## Calculated substitution energy and distance to the site's neighbours for manganese-doped crystals that contain carbon

The table below lists the substitution energy and distance to the site's neighbours of 10 manganese-doped crystals that contain carbon, all calculated with MACE-MPA-0 in MACE.

\begin{tabular}{lrrrr}
\hline
crystal & crystal structure & defect & substitution energy (eV) & mean distance to neighbours (Å) \\
\hline
Ni3C & R-3c & Mn-doped, cell of 32 atoms & -0.2 & 1.939 \\
Re2C & P6\_3/mmc & Mn-doped, cell of 24 atoms & 0.3 & 2.099 \\
Ti8C5 & R-3m & Mn-doped, cell of 26 atoms & 1.0 & 2.023 \\
MoC & WC type & Mn-doped, cell of 36 atoms & 1.2 & 2.117 \\
TaC & rock salt & Mn-doped, cell of 32 atoms & 2.2 & 2.210 \\
TiTaC2 & R-3m & Mn-doped, cell of 28 atoms & 3.1 & 2.168 \\
TiTaNbC3 & P3m1 & Mn-doped, cell of 24 atoms & 3.1 & 2.177 \\
ZrTa2C3 & P-3m1 & Mn-doped, cell of 24 atoms & 3.2 & 2.268 \\
Hf4TiC5 & R-3m & Mn-doped, cell of 30 atoms & 3.6 & 2.230 \\
HfC & rock salt & Mn-doped, cell of 32 atoms & 3.9 & 2.271 \\
\hline
\end{tabular}

- Of all entries, Mn-doped Ni3C has the smallest distance to the site's neighbours at 1.939 Å, whereas Mn-doped HfC reaches 2.271 Å, the largest distance to the site's neighbours listed.
- Moving to entries with a larger distance to the site's neighbours, one usually finds that the substitution energy is higher as well.
- An exception is Mn-doped TaC: its distance to the site's neighbours (2.210 Å) is larger than that of Mn-doped TiTaC2 (2.168 Å), yet its substitution energy, 2.2 eV, is lower than that of Mn-doped TiTaC2 (3.1 eV).
- Splitting the table into the 4 crystals that contain tantalum and the rest gives mean values of distance to the site's neighbours of 2.206 Å and 2.113 Å, respectively.